Calculated lattice parameter a, elastic constant C11 and elastic constant C13 across crystals of space group P6_3/mmc

For 12 crystals of space group P6_3/mmc, we calculate the lattice parameter a, elastic constant C11 and elastic constant C13 with PET-OMat-S+D3(BJ), running the calculations in UPET, and collect the results in the table below. One column, the mean atomic mass, stands apart: the formula determines it, not the calculations.

| crystal | a (Å) | C11 (GPa) | C13 (GPa) | mean atomic mass (u) |
|---|---|---|---|---|
| SrReH9 | 4.94 | 84.36 | 20 | 26 |
| CsHgSb | 4.89 | 55.20 | 8 | 152 |
| KHgSb | 4.85 | 72.56 | 10 | 120 |
| CaReH9 | 4.79 | 79.50 | 23 | 21 |
| InTe | 4.33 | 48.83 | 12 | 121 |
| NaBeBi | 4.25 | 132.47 | −10 | 80 |
| InSe | 4.04 | 61.25 | 13 | 97 |
| InS | 3.89 | 75.28 | 13 | 73 |
| ScN | 3.70 | 229.18 | 84 | 29 |
| WSe2 | 3.28 | 189.64 | 18 | 114 |
| MoSe2 | 3.28 | 171.30 | 16 | 85 |
| WS2 | 3.15 | 230.63 | 13 | 83 |

- Sort the crystals by lattice parameter a, and their elastic constants C11 mostly run the other way.
- With a lattice parameter a of 4.94 Å, SrReH9 outranks InTe at 4.33 Å. Its elastic constant C11, however, comes out higher: 84.36 GPa for SrReH9 against 48.83 GPa for InTe.
- The elastic constant C11 ranges from 48.83 GPa for InTe up to 230.63 GPa for WS2.